Here are 12 crystals of the Cu3Au type with their density of states near the Fermi level, volume per atom, Fermi velocity and density. The values come from AM05 calculations run in VASP.

| crystal | DOS within 0.2 eV of the Fermi level (states/eV per atom) | volume per atom (Å³) | mean Fermi velocity (×10⁵ m/s) | density (g/cm³) |
|---|---|---|---|---|
| YPb3 | 0.594 | 27.85 | 6.454 | 10.590 |
| YAl3 | 0.311 | 18.73 | 7.880 | 3.765 |
| ScAl3 | 0.327 | 16.86 | 7.198 | 3.099 |
| YPt3 | 0.683 | 16.66 | 4.153 | 16.803 |
| HfRh3 | 0.883 | 14.61 | 4.316 | 13.843 |
| AlIr3 | 1.014 | 13.88 | 3.442 | 18.053 |
| NiPt3 | 1.586 | 13.88 | 2.956 | 19.265 |
| YNi3 | 0.978 | 13.64 | 2.243 | 8.062 |
| V3Pd | 1.605 | 13.46 | 2.764 | 7.995 |
| Co3Pt | 1.215 | 11.65 | 3.294 | 13.253 |
| GaNi3 | 0.967 | 10.95 | 2.321 | 9.323 |
| FeNi3 | 0.758 | 10.56 | 2.858 | 9.117 |

- The highest density of states near the Fermi level here belongs to V3Pd, at 1.605 states/eV per atom. The lowest density of states near the Fermi level belongs to YAl3, at 0.311 states/eV per atom.
- Crystals with a higher density of states near the Fermi level mostly have a lower Fermi velocity, though not in every case.
- A case that breaks the pattern is AlIr3. Its density of states near the Fermi level is higher than that of FeNi3 (1.014 states/eV per atom vs. 0.758 states/eV per atom), and still its Fermi velocity is higher, 3.442 ×10⁵ m/s against 2.858 ×10⁵ m/s for FeNi3.